**Crystals of space group P6/mmm: calculated densities**

Using the unnamed code at the PBEsol level, we calculated the densities of 10 crystals of space group P6/mmm. The results are tabulated below. The calculations do not produce the mean atomic mass, which is determined by the formula of each crystal.

```
crystal	mean atomic mass (u)	density (g/cm³)
Au	196.97	18.8
Sb	121.76	7.6
GaIr3Si2	117.09	12.4
Ag	107.87	10.5
Rh	102.91	12.3
Rb	85.47	1.6
Ge	72.63	6.6
CoBr	69.42	5.4
Co	58.93	8.7
Sc	44.96	3.2
```

As a rule, though not in every case, the density is higher where the mean atomic mass is higher. For Sb and Rh the pattern is reversed: Sb has the higher mean atomic mass (121.76 u vs 102.91 u) but the lower density (7.6 g/cm³ vs 12.3 g/cm³).

Since the atoms of Sb take up more room (26.5 Å³ per atom against 13.9 Å³ for Rh), Sb ends up less dense than Rh, even with heavier atoms. The highest density in the table belongs to Au, at 18.8 g/cm³, and the lowest to Rb, at 1.6 g/cm³.